Below you find the mean nearest-neighbour distance and density for 9 crystals of space group Immm. The numbers are calculated values. We used MACE-MPA-0+D3(BJ) in MACE 0.3.16.

```
crystal  mean nearest-neighbour distance (Å)  density (g/cm³)
RbO                                    2.172            3.773
SrCa2O3                                2.331            3.786
YAl4N5                                 2.034            4.571
Li2PdO2                                1.955            4.862
BaSr4O5                                2.561            5.254
SrZn2O3                                2.122            5.885
Zr3HfO8                                2.100            6.176
YGa4N5                                 2.103            6.842
YIn4N5                                 2.333            7.828
```

The density spans a range from 3.773 g/cm³ for RbO to 7.828 g/cm³ for YIn4N5. The density and the mean nearest-neighbour distance do not follow each other in any clear way in this set. The mean density is 4.956 g/cm³ for the 6 crystals that contain oxygen. It is 6.414 g/cm³ for all the others. Look at YAl4N5 4.571 g/cm³, YGa4N5 6.842 g/cm³, YIn4N5 7.828 g/cm³. One element goes down the group, and the density grows step by step.